This page collects calculated shear modulus, mean nearest-neighbour distance and bulk modulus for 11 crystals that contain silicon. The calculations used MACE-MPA-0 as implemented in MACE 0.3.16.

```
crystal            shear modulus (GPa)  mean nearest-neighbour distance (Å)  bulk modulus (GPa)
BaZrAl4Si4 (P2/m)                34.92                               2.5738               70.53
Ta4Si3C (Pm-3m)                 100.99                               2.4573              189.45
V3Mn3Si2 (Pm)                    90.34                               2.4439              193.40
CoPtRu2Si4 (Pm)                  93.39                               2.3745              189.13
CoIrSiGe (Pmn2_1)                78.50                               2.3706              173.07
CoIrSi4 (P4/mmm)                 37.18                               2.3575              164.77
Co3Pt2Si10 (C2/m)                46.61                               2.3240              169.82
CoPdSi2 (P2_1/m)                 67.92                               2.3162              164.02
Si2GeC (I-42d)                   38.83                               2.0528              114.69
YTaSi2O8 (I-4)                   88.73                               1.7515              201.97
TiSiSnO6 (P1)                    14.27                               1.7316               22.54
```

Across the table the shear modulus ranges from 14.27 GPa for TiSiSnO6 to 100.99 GPa for Ta4Si3C. Crystals with a higher bulk modulus mostly have a higher shear modulus as well. The tendency does not hold for YTaSi2O8 and Ta4Si3C. With a bulk modulus of 201.97 GPa against 189.45 GPa, YTaSi2O8 still has a shear modulus of 88.73 GPa, which is lower than the 100.99 GPa of Ta4Si3C.